A comparison of maximum gap near the Fermi level and maximum atomic spin moment across point defects in crystals that contain selenium

This section turns to 6 point defects in crystals that contain selenium, whose maximum gap near the Fermi level and maximum atomic spin moment were computed with r2SCAN+D3(BJ) as implemented in the unnamed code and are listed in the table that follows.

```
crystal,crystal structure,defect,max. gap near the Fermi level (eV),max. spin moment of an atom (μB)
InBi3Se6,Cm,"Hf-doped, cell of 30 atoms",0.688,0.1
In2SeS,P6_3mc,"P-doped, cell of 32 atoms",0.626,0.2
WSe2,P6_3/mmc,"Ge-doped, cell of 54 atoms",0.352,0.2
InSe,P6_3/mmc,"Ir-doped, cell of 32 atoms",0.543,0.3
SiSe2,Ibam,"Cu-doped, cell of 36 atoms",1.551,0.2
HfSe2,CdI2 type,"Nb-doped, cell of 27 atoms",0.221,0.5
```

Within this set, Cu-doped SiSe2 has the largest maximum gap near the Fermi level, at 1.551 eV, whereas Nb-doped HfSe2 has the smallest maximum gap near the Fermi level, at 0.221 eV. In most cases, a crystal whose maximum gap near the Fermi level is larger than that of another has the smaller maximum atomic spin moment of the two, though some pairs depart from this pattern. Ir-doped InSe runs against this tendency: its maximum gap near the Fermi level of 0.543 eV is larger than that of Ge-doped WSe2 (0.352 eV), yet its maximum atomic spin moment, 0.3 μB, is larger than the 0.2 μB found for Ge-doped WSe2.